Calculated densities of states near the Fermi level for 10 crystals that contain carbon (rev-vdW-DF2, VASP). Unlike the other columns, the mean atomic mass follows from the formula alone.

| crystal | structure | mean atomic mass (u) | DOS within 0.2 eV of the Fermi level (states/eV per atom) |
|---|---|---|---|
| TaSnPbC | P3m1 | 129.7 | 0.928 |
| Ge2SnC | P3m1 | 69.0 | 0.439 |
| Zr4CN2 | I-4m2 | 57.8 | 0.633 |
| HfSi3Ge2C2 | P3m1 | 54.0 | 0.342 |
| Ti2Se2C | I4/mmm | 53.1 | 0.567 |
| GeC | Imm2 | 42.3 | 0.054 |
| Si3PbC6 | R3m | 36.4 | 0.185 |
| Al4GeC2 | R3m | 29.2 | 0.270 |
| Ti2CO2 | I4/mmm | 27.9 | 0.139 |
| Si4GeC5 | R3m | 24.5 | 0.168 |

There is a general tendency here for a higher density of states near the Fermi level to go with a higher mean atomic mass. Al4GeC2 goes against this: its density of states near the Fermi level is higher than that of GeC (0.270 states/eV per atom against 0.054 states/eV per atom), yet its mean atomic mass of 29.2 u is lower than the 42.3 u of GeC. Range of density of states near the Fermi level: from 0.054 states/eV per atom for GeC up to 0.928 states/eV per atom for TaSnPbC. Mean density of states near the Fermi level: 0.255 states/eV per atom for the 5 crystals that contain germanium, 0.490 states/eV per atom for the rest.